**Work function, surface energy and density of states near the Fermi level across films that contain nitrogen**

Here are 9 films that contain nitrogen with their work function, surface energy and density of states near the Fermi level. These values come from PBEsol calculations run in SIESTA.

\begin{tabular}{lrrrrr}
\hline
crystal & crystal structure & film & work function (eV) & surface energy (J/m²) & DOS within 0.2 eV of the Fermi level (states/eV per atom) \\
\hline
Zr4CrN5(010) & Immm & 9.0 Å & 2.421 & 1.51 & 0.31 \\
TiN(001) & rock salt & 12.6 Å & 2.801 & 1.58 & 0.34 \\
ZrTiN(100) & Cmmm & 13.9 Å & 2.990 & 2.33 & 0.62 \\
YSc2N3(10-10) & P-3m1 & 5.6 Å & 3.293 & 3.27 & 0.40 \\
Ti4CN3(010) & C2/m & 6.0 Å & 3.301 & 3.42 & 0.51 \\
ZrMoN2(11-20) & P-6m2 & 8.8 Å & 3.391 & 2.44 & 0.48 \\
Ti3CN2(10-10) & P-3m1 & 7.8 Å & 3.618 & 3.50 & 0.40 \\
TaVN2(11-20) & P-6m2 & 4.3 Å & 3.821 & 3.54 & 0.67 \\
W2MoN3(11-20) & P-6m2 & 5.7 Å & 4.337 & 2.27 & 0.39 \\
\hline
\end{tabular}

Density of states near the Fermi level and surface energy broadly move in the same direction in this set: a higher density of states near the Fermi level tends to come with a higher surface energy. For ZrTiN(100) and Ti3CN2(10-10), the density of states near the Fermi level is 0.62 states/eV per atom and 0.40 states/eV per atom, and the surface energy is 2.33 J/m² and 3.50 J/m². Here the crystal with the higher density of states near the Fermi level has the lower surface energy, against the tendency. In this set, TaVN2(11-20) has the highest density of states near the Fermi level, 0.67 states/eV per atom, and Zr4CrN5(010) the lowest, 0.31 states/eV per atom.